For 11 point defects in crystals that contain ruthenium, the density of states near the Fermi level, distance to the site's neighbours and change in volume per atom were calculated with PBEsol, using VASP 6.6.1. The values are collected below.

```json
[
  {"crystal": "YRu3B2", "crystal structure": "P6/mmm", "defect": "8.33% P", "DOS within 0.4 eV of the Fermi level (states/eV per atom)": 0.6, "mean distance to neighbours (Å)": 2.2724, "change in volume (%)": 1.680},
  {"crystal": "Ru2P", "crystal structure": "antifluorite", "defect": "Ni-doped, cell of 24 atoms", "DOS within 0.4 eV of the Fermi level (states/eV per atom)": 1.1, "mean distance to neighbours (Å)": 2.3826, "change in volume (%)": -0.885},
  {"crystal": "ZrRu", "crystal structure": "CsCl type", "defect": "Pd-doped, cell of 32 atoms", "DOS within 0.4 eV of the Fermi level (states/eV per atom)": 0.4, "mean distance to neighbours (Å)": 2.8252, "change in volume (%)": 0.408},
  {"crystal": "Pt3Ru5", "crystal structure": "C2", "defect": "16.7% Au", "DOS within 0.4 eV of the Fermi level (states/eV per atom)": 1.0, "mean distance to neighbours (Å)": 2.7494, "change in volume (%)": 0.825},
  {"crystal": "LaRu2Si2", "crystal structure": "I4/mmm", "defect": "25% Sb", "DOS within 0.4 eV of the Fermi level (states/eV per atom)": 0.5, "mean distance to neighbours (Å)": 2.5631, "change in volume (%)": 5.667},
  {"crystal": "NiRu2", "crystal structure": "P-3m1", "defect": "11.1% Ag", "DOS within 0.4 eV of the Fermi level (states/eV per atom)": 1.3, "mean distance to neighbours (Å)": 2.6800, "change in volume (%)": 1.593},
  {"crystal": "TaCo2Ru", "crystal structure": "P4/mmm", "defect": "Pd-doped, cell of 32 atoms", "DOS within 0.4 eV of the Fermi level (states/eV per atom)": 1.0, "mean distance to neighbours (Å)": 2.6280, "change in volume (%)": 0.194},
  {"crystal": "PtRu5", "crystal structure": "Pmmn", "defect": "5% Ni", "DOS within 0.4 eV of the Fermi level (states/eV per atom)": 1.0, "mean distance to neighbours (Å)": 2.6610, "change in volume (%)": -0.658},
  {"crystal": "Ir3RuO8", "crystal structure": "Cmmm", "defect": "6.25% F", "DOS within 0.4 eV of the Fermi level (states/eV per atom)": 0.5, "mean distance to neighbours (Å)": 2.0787, "change in volume (%)": 1.072},
  {"crystal": "PtRu2", "crystal structure": "R32", "defect": "12.5% Ni", "DOS within 0.4 eV of the Fermi level (states/eV per atom)": 1.1, "mean distance to neighbours (Å)": 2.6545, "change in volume (%)": -1.208},
  {"crystal": "Nb2Co3Ru3", "crystal structure": "P-4m2", "defect": "8.33% Au", "DOS within 0.4 eV of the Fermi level (states/eV per atom)": 1.0, "mean distance to neighbours (Å)": 2.7005, "change in volume (%)": 0.649}
]
```

In this table the distance to the site's neighbours and the change in volume per atom show no clear relation.